**Results for crystals that contain tellurium: minimum direct gap, effective hole mass and formation energy**

Listed below are 10 crystals that contain tellurium together with their minimum direct gap, effective hole mass and formation energy. Each value comes from a calculation with PBEsol in VASP 6.6.1.

```
crystal      structure  minimum direct gap (eV)  hole mass (mₑ)  formation energy (eV/atom)
Cd4TeSe2S        P-42m                      0.4            0.15                     -0.5099
Zn2BeHgTe4          C2                      0.9            0.19                     -0.2931
Sr2PdTeO6         I4/m                      1.2            1.27                     -1.8439
LaMg2Te3F        P-6m2                      1.4            0.42                     -1.6649
Sr4GeTe4Se         R3m                      0.9            0.49                     -1.3959
Pt4Te3SeS4         R3m                      0.7            1.39                     -0.3764
KLiTe         P6_3/mmc                      2.4            0.54                     -1.0205
Mg3Ag2Te4        P-43m                      0.8            0.20                     -0.5278
RbBiTe2           R-3m                      1.2            0.80                     -0.5966
MgCd4Te3Se2       Imm2                      0.8            0.20                     -0.5273
```

- At the upper end of the formation energy values is Zn2BeHgTe4, with -0.2931 eV/atom. At the lower end is Sr2PdTeO6, with -1.8439 eV/atom.
- In most cases, a higher formation energy goes together with a smaller minimum direct gap.
- One exception: KLiTe has a higher formation energy than Sr2PdTeO6 (-1.0205 eV/atom against -1.8439 eV/atom), while the minimum direct gap of KLiTe is larger (2.4 eV against 1.2 eV).

Calculations of this kind do not show whether all of these crystals can be made, and some of them exist only on paper.